### Films with (010) faces, calculated band gap, work function and mean nearest-neighbour distance

This table holds calculated band gap, work function and mean nearest-neighbour distance for 14 films with (010) faces. The method is r2SCAN, and the program is GPAW 26.7.0.

```
crystal        crystal structure                    film  band gap (eV)  work function (eV)  mean nearest-neighbour distance (Å)
RuAs4(010)                P2_1/c                   5.1 Å           0.00               4.676                                2.415
PdGe(010)                   Pnma                   7.0 Å           0.00               4.527                                2.455
PdRuGe2(010)              Pmn2_1                   5.8 Å           0.00               4.853                                2.461
TeS(010)                       –   9 Å, S at the surface           0.00               5.793                                2.506
W2Si3Ge(010)                Amm2                   9.1 Å           0.00               4.356                                2.521
WMoSi3Ge(010)               Amm2                   4.6 Å           0.00               4.397                                2.524
YNi(010)                    Pnma                   8.2 Å           0.00               3.379                                2.546
Mo2Si3Ge(010)               Amm2                   6.8 Å           0.00               4.220                                2.556
TeSe(010)                      –  9 Å, Se at the surface           0.00               4.942                                2.596
TiSi(010)                   Cmmm                  10.3 Å           0.00               3.632                                2.640
TiMo(010)                   Cmmm                  11.6 Å           0.00               4.683                                2.667
ReW3(010)                   Immm                   6.6 Å           0.00               4.902                                2.668
In2Pd(010)                I4/mmm                   9.1 Å           0.00               4.371                                2.815
Te(010)                        –  9 Å, Te at the surface           0.00               4.932                                3.119
```

Mean nearest-neighbour distance ranges from 2.415 Å for RuAs4(010) to 3.119 Å for Te(010). In this table, work function and mean nearest-neighbour distance show no clear relation. The work function of TeSe(010) (4.942 eV) is close to that of Te(010) (4.932 eV). Their mean nearest-neighbour distances, 2.596 Å and 3.119 Å, are not.